The table lists the mean nearest-neighbour distance, electronic permittivity and maximum zone-centre phonon frequency without LO shift of 6 crystals that contain hafnium, calculated with PBE in VASP 6.6.1.

| crystal | structure | mean nearest-neighbour distance (Å) | electronic relative permittivity | max. phonon at Γ, no LO shift (cm⁻¹) |
|---|---|---|---|---|
| Rb2HfCl6 | Fm-3m | 2.7323 | 2.74 | 321.0 |
| HfSiO4 | P2_1/m | 1.7454 | 3.94 | 996.4 |
| HfSiO4 | P-42_1m | 1.8470 | 4.31 | 849.2 |
| Sr2HfPbO6 | Fm-3m | 2.2487 | 4.77 | 779.8 |
| HfTeO4 | Cmmm | 2.1157 | 6.58 | 681.5 |
| HfTiO4 | P-4m2 | 1.9847 | 6.62 | 680.3 |

The largest mean nearest-neighbour distance in the table belongs to Rb2HfCl6 (2.7323 Å), the smallest to HfSiO4 (P2_1/m) (1.7454 Å). Crystals with a larger mean nearest-neighbour distance mostly have a lower maximum zone-centre phonon frequency without LO shift. Sr2HfPbO6 goes against this tendency. Its mean nearest-neighbour distance is larger than that of HfTiO4 (2.2487 Å against 1.9847 Å), yet its maximum zone-centre phonon frequency without LO shift is higher (779.8 cm⁻¹ against 680.3 cm⁻¹).